Maximum zone-centre phonon frequency without LO shift, transverse speed of sound, linear thermal expansion coefficient at 300 K and Young's modulus for a set of crystals that contain platinum

Calculations with PET-OMAD-S in UPET provided the maximum zone-centre phonon frequency without LO shift, transverse speed of sound, linear thermal expansion coefficient at 300 K and Young's modulus of 16 crystals that contain platinum, which are summarized in the table below.

```
crystal	structure	max. phonon at Γ, no LO shift (cm⁻¹)	transverse speed of sound (km/s)	linear thermal expansion at 300 K (×10⁻⁶/K)	Young's modulus (GPa)
PtRu2	CdI2 type	261.53	3.1	7.3	397.09
HfPtRuSi2	I-4m2	580.67	2.8	6.5	241.30
PtRe	Pmma	180.65	2.6	7.0	369.28
TiPtGe	half-Heusler	244.91	2.4	7.4	155.33
ScPtSb	half-Heusler	226.30	2.4	8.6	137.48
TaPt	Pmma	178.97	2.4	7.6	286.08
Al2CuPt	P-6m2	343.46	2.3	13.6	126.19
HfPtSi	half-Heusler	266.23	2.2	7.5	158.65
HfPtGe	half-Heusler	180.77	2.1	6.9	156.24
ZnPt	P4/mmm	201.27	2.1	12.3	179.93
AgPt	P-3m1	184.76	1.9	10.7	163.02
PtSn	NiAs type	186.99	1.9	9.9	124.49
Ga2Pt	antifluorite	171.26	1.6	12.3	77.27
CdPtF6	R-3	593.68	1.5	10.9	37.20
K2PtBr4	P4/mmm	233.93	1.3	50.7	17.07
PtGe2	fluorite	169.69	1.0	12.8	29.65
```

The linear thermal expansion coefficient at 300 K and the transverse speed of sound tend to move in opposite directions: a larger linear thermal expansion coefficient at 300 K usually comes with a lower transverse speed of sound. Against this trend, ScPtSb has a larger linear thermal expansion coefficient at 300 K than HfPtGe (8.6 ×10⁻⁶/K versus 6.9 ×10⁻⁶/K), and still the transverse speed of sound of ScPtSb is higher: 2.4 km/s against 2.1 km/s. A further exception appears for Al2CuPt and AgPt. Here Al2CuPt has a larger linear thermal expansion coefficient at 300 K, 13.6 ×10⁻⁶/K compared with 10.7 ×10⁻⁶/K, but a transverse speed of sound that is higher, 2.3 km/s compared with 1.9 km/s. At the upper end of the linear thermal expansion coefficient at 300 K column stands K2PtBr4 with 50.7 ×10⁻⁶/K. At the lower end stands HfPtRuSi2 with 6.5 ×10⁻⁶/K.